# Band gaps of crystals that contain magnesium

Calculated band gaps for 7 crystals that contain magnesium. Method PBEsol, program VASP. Input structures: relaxed with PBE. The mean atomic mass column comes from the formula, not from the calculations.

| crystal | mean atomic mass (u) | band gap (eV) |
|---|---|---|
| Mg2Cd4PdPt (Pmm2) | 100 | 0.00 |
| MgZn3Cd2Hg2Se8 (Cm) | 92 | 0.31 |
| MgZnCdHgSe4 (Aem2) | 90 | 0.52 |
| Mg4Te3Se (P3m1) | 70 | 1.85 |
| Mg6ZnSe7 (R-3m) | 55 | 0.94 |
| MgCu2 (I4/mmm) | 50 | 0.00 |
| Li2Mg (Cmcm) | 13 | 0.00 |

In this set, band gap does not follow mean atomic mass in any clear way. Mean band gap: 0.91 eV for the 4 crystals that contain selenium, 0.00 eV for the others.

Calculated with PBEsol, band gaps tend to come out smaller than in measurement.